**Computed formation energy, mean nearest-neighbour distance and Debye temperature of selected crystals that contain sodium**

The formation energy, mean nearest-neighbour distance and Debye temperature of 10 crystals that contain sodium are given in the table below. None of these values is measured: each was calculated with PET-MAD-S 1.6+D3(BJ) in UPET 0.3.1.

| crystal | formation energy (eV/atom) | mean nearest-neighbour distance (Å) | elastic Debye temperature (K) |
|---|---|---|---|
| NaAgSe (P4/nmm) | -0.6656 | 2.800 | 187.05 |
| NaAgCl2 (P4/mmm) | -1.4218 | 2.771 | 223.76 |
| NaIn2AgS4 (C2/m) | -0.8743 | 2.673 | 253.78 |
| NaBiS2 (Cmmm) | -0.9741 | 2.807 | 269.63 |
| Na4SeS (Pmmn) | -1.3240 | 2.812 | 315.96 |
| NaLiSe (P4/nmm) | -1.3553 | 2.702 | 316.54 |
| NaSbF4 (R-3m) | -2.5904 | 2.272 | 360.24 |
| Na2LiF3 (Immm) | -3.0468 | 2.138 | 538.42 |
| NaLi2F3 (Immm) | -3.1168 | 2.003 | 605.07 |
| Na3LiH4 (Pm-3m) | -0.2977 | 2.284 | 616.12 |

Na3LiH4 comes out with the highest Debye temperature in the table, 616.12 K, whilst NaAgSe has the lowest Debye temperature, 187.05 K. Broadly speaking, the Debye temperature falls as the mean nearest-neighbour distance rises, though there are some exceptions. Na4SeS and NaAgCl2 are a case where the tendency fails, since Na4SeS has the larger mean nearest-neighbour distance (2.812 Å compared with 2.771 Å) but a Debye temperature that is higher (315.96 K compared with 223.76 K). Another case that does not fit is Na3LiH4 against Na2LiF3. Although Na3LiH4 has the larger mean nearest-neighbour distance, at 2.284 Å rather than 2.138 Å, its Debye temperature of 616.12 K is higher than the 538.42 K calculated for Na2LiF3.